### Crystals that contain oxygen: maximum atomic spin moments

We calculated the maximum atomic spin moments for 19 crystals that contain oxygen, using RPBE in SIESTA 5.4.2, and collected the results in the table that follows. All crystal structures had been relaxed with PBE before these calculations were run. The mean atomic mass isn't a result of the calculations. It follows directly from the formula. Whether all of these crystals can be made is not something this kind of calculation shows, and some of them exist only on paper.

```
crystal     structure  mean atomic mass (u)  max. spin moment of an atom (μB)
Mn3O2F4        Pmn2_1                  30.3                             4.239
LaMnO3           R-3c                  48.4                             3.679
CaLi2Mn3O8       R-3m                  24.8                             2.777
Li2Mn3CuO8       R-3m                  26.4                             2.720
CrWO4            Cmmm                  50.0                             2.633
VCrO3             R-3                  30.2                             2.580
MgTi2CoO6          R3                  27.5                             2.579
Co3O2F4        Pmn2_1                  31.6                             2.577
MnCdO3         I4/mcm                  43.1                             2.557
MnHgPb2O4      P4/mmm                  91.7                             2.513
MgMnO3         I4/mcm                  25.4                             2.476
RbYCr2O6       P4/mmm                  37.4                             1.909
BaSrRu2O6      P4/mmm                  52.3                             1.209
HfRuPb2O6        P4mm                  79.0                             1.170
Li4CoCuO4        P2/m                  21.4                             1.028
Mg5CuO6          P2/m                  23.4                             0.578
In2Cu2O5     P6_3/mmc                  48.5                             0.568
MgZn4CuO6        P3m1                  37.1                             0.309
HfTi2NbO8          Pm                  41.3                             0.296
```

If you try to line up the mean atomic masses against the maximum atomic spin moments, no clear pattern comes out for these crystals. LaMnO3 and In2Cu2O5 have nearly the same mean atomic mass, 48.4 u and 48.5 u, yet their maximum atomic spin moments are clearly apart, at 3.679 μB and 0.568 μB.